The work function and mean nearest-neighbour distance of 17 films with (010) faces are given in the table. All of them were obtained from calculations with PBE in GPAW.

| crystal | crystal structure | film | work function (eV) | mean nearest-neighbour distance (Å) |
|---|---|---|---|---|
| TiIrSi2(010) | Pmc2_1 | 4.7 Å | 4.784 | 2.4440 |
| W3Si4Ge2(010) | C2/m | 9.2 Å | 4.411 | 2.5534 |
| AuPtSn8(010) | C222 | 11.8 Å | 4.029 | 2.8115 |
| Ga3Sn(010) | – | 8 Å, Sn at the surface | 4.247 | 2.6072 |
| NbAs2(010) | C2/m | 5.1 Å | 4.399 | 2.6017 |
| WMoSi2Ge2(010) | – | 8 Å, Ge at the surface | 4.353 | 2.6237 |
| MoSiGe(010) | P2_1/m | 5.1 Å | 4.572 | 2.5171 |
| TiSi(010) | Cmmm | 8.4 Å | 3.599 | 2.6432 |
| KCO2(010) | Pbam | 5.5 Å | 3.723 | 1.6108 |
| Hg(010) | – | 11 Å, Hg at the surface | 4.135 | 3.3540 |
| W2SiGe3(010) | Amm2 | 7.0 Å | 4.365 | 2.5702 |
| NiGe(010) | – | 10 Å, Ni at the surface | 4.574 | 2.3819 |
| ZrHfSi2(010) | P2_1/m | 5.7 Å | 3.757 | 2.5487 |
| NbTe2(010) | C2/m | 7.2 Å | 5.069 | 2.6787 |
| TaW(010) | – | 12 Å, Ta at the surface | 4.764 | 2.7614 |
| VWO4(010) | Cmmm | 3.4 Å | 4.856 | 1.9440 |
| MoGe2(010) | Pnma | 7.0 Å | 4.503 | 2.5749 |

Knowing the mean nearest-neighbour distance of a crystal here tells you little about its work function. Although TiSi(010) and NbTe2(010) hardly differ in mean nearest-neighbour distance (2.6432 Å, 2.6787 Å), they differ clearly in work function (3.599 eV, 5.069 eV). NbTe2(010) has the largest work function in the table, at 5.069 eV. The smallest work function belongs to TiSi(010), at 3.599 eV.